### Elastic constant C11 and bulk modulus of crystals that contain antimony

We ran LDA calculations in CP2K 2026.2 on 8 crystals that contain antimony, and what you see in the table are the resulting elastic constant C11 and bulk modulus. Keep in mind that the mean atomic mass comes from the formula, not from the calculations.

| crystal | C11 (GPa) | bulk modulus (GPa) | mean atomic mass (u) |
|---|---|---|---|
| AlGaSbAs (R3m) | 122.4 | 64.1 | 73.35 |
| Sb2S3 (P-3m1) | 99.8 | 42.8 | 67.94 |
| GaIn3Sb4 (P-43m) | 70.0 | 48.5 | 112.65 |
| InAlSb2 (P3m1) | 89.4 | 51.1 | 96.33 |
| AlIn2SbAs2 (P3m1) | 95.6 | 57.1 | 88.04 |
| BSb (P-6m2) | 268.4 | 51.0 | 66.28 |
| Bi3SbSe6 (R3m) | 99.4 | 46.9 | 122.25 |
| Bi2SbTe3 (P3m1) | 83.6 | 43.5 | 153.75 |

- Among these crystals, BSb has the highest elastic constant C11, 268.4 GPa, while GaIn3Sb4 has the lowest, 70.0 GPa.
- A crystal with a higher elastic constant C11 here usually has a lower mean atomic mass, though it isn't a strict rule.
- Not every crystal fits, though. Bi3SbSe6 has an elastic constant C11 of 99.4 GPa against 89.4 GPa for InAlSb2, but its mean atomic mass, at 122.25 u, is higher than the 96.33 u of InAlSb2.
- If you look at Sb2S3 and Bi3SbSe6, the elastic constant C11 is close, 99.8 GPa versus 99.4 GPa, but the mean atomic mass is 67.94 u versus 122.25 u, which is a clear difference.